### Table of minimum direct gaps for crystals that contain magnesium

We computed the minimum direct gaps of 12 crystals that contain magnesium at the vdW-DF-cx level in Quantum ESPRESSO, and the table gathers the values. Before the calculations reported here, each structure was relaxed with PBEsol. The mean atomic mass listed alongside is simply derived from each formula.

| crystal | structure | mean atomic mass (u) | minimum direct gap (eV) |
|---|---|---|---|
| MgTiO3 | R-3c | 24.03 | 2.446 |
| Mg2ZnO3 | I4/mmm | 27.00 | 3.464 |
| MgZnO2 | R-3m | 30.42 | 2.986 |
| CaMgS2 | R-3m | 32.13 | 3.697 |
| Mg3Zn3W2N8 | Pm | 46.80 | 3.156 |
| MgTiSb2S6 | R3 | 50.81 | 0.835 |
| SrMg2As2 | P-3m1 | 57.21 | 1.666 |
| MgCd2S3 | P3m1 | 57.55 | 1.505 |
| Mg2TeSe | Pmn2_1 | 63.80 | 2.026 |
| MgTiBi2S6 | R3 | 68.25 | 0.922 |
| MgPbS2 | Pmmn | 73.91 | 1.510 |
| MgPbSeS | R3m | 85.63 | 1.145 |

The minimum direct gap is largest for CaMgS2 (3.697 eV) and smallest for MgTiSb2S6 (0.835 eV). On the whole, the mean atomic mass falls as the minimum direct gap rises. MgPbS2 and MgTiSb2S6 run against this pattern. MgPbS2 has the larger minimum direct gap (1.510 eV vs. 0.835 eV), and still its mean atomic mass, 73.91 u, is higher than the 50.81 u found for MgTiSb2S6. Averaged over the 3 crystals that contain zinc, the minimum direct gap is 3.202 eV. For the remaining crystals it is 1.750 eV.